### Band gaps for crystals with the spinel structure that contain oxygen

For 6 crystals with the spinel structure that contain oxygen, the band gaps were calculated with HSEsol in the unnamed plane-wave code. The values are given below. The crystal structures had been relaxed beforehand with PBE. The mean atomic mass requires no calculation beyond the formula.

| crystal | band gap (eV) | mean atomic mass (u) |
|---|---|---|
| In2CuO4 | 0.0 | 51.0 |
| MgRh2O4 | 3.1 | 42.0 |
| ZnGa2O4 | 4.0 | 38.4 |
| AlCd2O4 | 0.0 | 45.1 |
| Sc2ZnO4 | 4.7 | 31.3 |
| MgIn2O4 | 3.2 | 45.4 |

A larger band gap tends to go with a lower mean atomic mass, though not in every case. MgIn2O4 and MgRh2O4 run against this. MgIn2O4 has the larger band gap (3.2 eV against 3.1 eV), but its mean atomic mass, 45.4 u, is higher than the 42.0 u of MgRh2O4.